**Worked example: mean nearest-neighbour distance and formation energy of crystals that contain tellurium**

Using Quantum ESPRESSO at the PBEsol level, we computed the mean nearest-neighbour distance and formation energy of 9 crystals that contain tellurium. The table collects these results. The mean atomic mass in the table is not a result of the calculations. It follows from the formula alone.

```
crystal,mean nearest-neighbour distance (Å),formation energy (eV/atom),mean atomic mass (u)
NaLiGa2Te4 (P-42c),2.688,-0.5152,85
NaGaTe2 (I4/mcm),2.832,-0.5628,87
Pd2TeSe2S (P2_1),2.372,-0.2447,88
Sc2GeSnSb2Te8 (C222),2.907,-0.4168,110
Zn4Hg4Te5S3 (P3m1),2.555,-0.2691,112
CdHg7Te2S6 (P3m1),2.573,-0.1885,123
HgZnTe2 (P3m1),2.687,-0.2281,130
CuPbTe2 (P4/mmm),2.948,0.0999,131
ZnHg2PbTe4 (R3m),2.793,-0.1490,148
```

In most cases, the crystal with the higher formation energy also has the higher mean atomic mass. Compare NaLiGa2Te4 with NaGaTe2. Although NaLiGa2Te4 has the higher formation energy of the two (-0.5152 eV/atom against -0.5628 eV/atom), its mean atomic mass of 85 u is lower than the 87 u of NaGaTe2. The formation energy is highest for CuPbTe2, at 0.0999 eV/atom, and lowest for NaGaTe2, at -0.5628 eV/atom.